Work function and density of states near the Fermi level of films with (100) faces that contain gallium

For 9 films with (100) faces that contain gallium, the table gives the work function and density of states near the Fermi level as calculated in GPAW at the r2SCAN level. The geometries used here come from earlier relaxations with PBEsol.

```
crystal         crystal structure                    film  work function (eV)  DOS within 0.2 eV of the Fermi level (states/eV per atom)
Zr3Ga2(100)                P4/mbm                   7.3 Å               3.772                                                       1.31
TaAlGa2(100)                I-4m2                   7.6 Å               4.504                                                       0.44
Ti2Ga3Ge3(100)                  –  8 Å, Ge at the surface               4.341                                                       0.44
Al5Ga(100)                   C2/m                  18.1 Å               4.303                                                       0.41
TaGa3(100)                 I4/mmm                   9.5 Å               4.530                                                       0.39
MgSc2Ga2(100)              P4/mbm                  14.5 Å               3.602                                                       0.71
TiGa3(100)                      –  8 Å, Ga at the surface               4.472                                                       0.65
Ta3Ga2(100)                P4/mbm                  13.7 Å               4.392                                                       0.52
Hf2GaSi(100)               Pmn2_1                   7.4 Å               4.071                                                       0.54
```

Zr3Ga2(100) has the highest density of states near the Fermi level in the table, 1.31 states/eV per atom, and TaGa3(100) has the lowest density of states near the Fermi level, 0.39 states/eV per atom. There is a tendency for the density of states near the Fermi level to be lower when the work function is larger. The tendency does not hold for TiGa3(100) and Al5Ga(100). Although TiGa3(100) has a larger work function (4.472 eV against 4.303 eV), its density of states near the Fermi level of 0.65 states/eV per atom is higher than the 0.41 states/eV per atom of Al5Ga(100).